SevenNet was used with SevenNet-l3i5+D3(BJ) to calculate the elastic constant C33 and Poisson's ratio of 13 crystals of space group R3. The table gives the results.

```
crystal	C33 (GPa)	Poisson's ratio
La5AlO9	117.02	0.413
LiTaNbAgO6	83.34	0.372
HfZn2PbO6	197.33	0.336
La3ScO6	116.63	0.325
MgCdSn2O6	181.54	0.317
Y2Al3GaIn2O12	228.46	0.314
Na2NbBiO6	162.65	0.309
LaY2ScO6	146.44	0.306
Y3AlO6	163.14	0.304
ScAlIn2O6	234.49	0.299
Mg2HfTiO6	228.03	0.289
ScAl3O6	355.03	0.274
NaLiNbSbO6	228.30	0.257
```

For La5AlO9, the Poisson's ratio is 0.413. No other crystal here reaches that. At the other end stands NaLiNbSbO6, with 0.257. Crystals with a higher Poisson's ratio mostly have a lower elastic constant C33. Check HfZn2PbO6 and LaY2ScO6 for yourself. HfZn2PbO6 has the higher Poisson's ratio (0.336, against 0.306 for LaY2ScO6), yet its elastic constant C33 (197.33 GPa) is higher than that of LaY2ScO6 (146.44 GPa). Y2Al3GaIn2O12 and Y3AlO6 form another exception. Y2Al3GaIn2O12 has the higher Poisson's ratio, 0.314 against 0.304. Its elastic constant C33 is nonetheless higher, 228.46 GPa against 163.14 GPa. Calculations of this kind do not show whether all these crystals can be made. Some exist only on paper.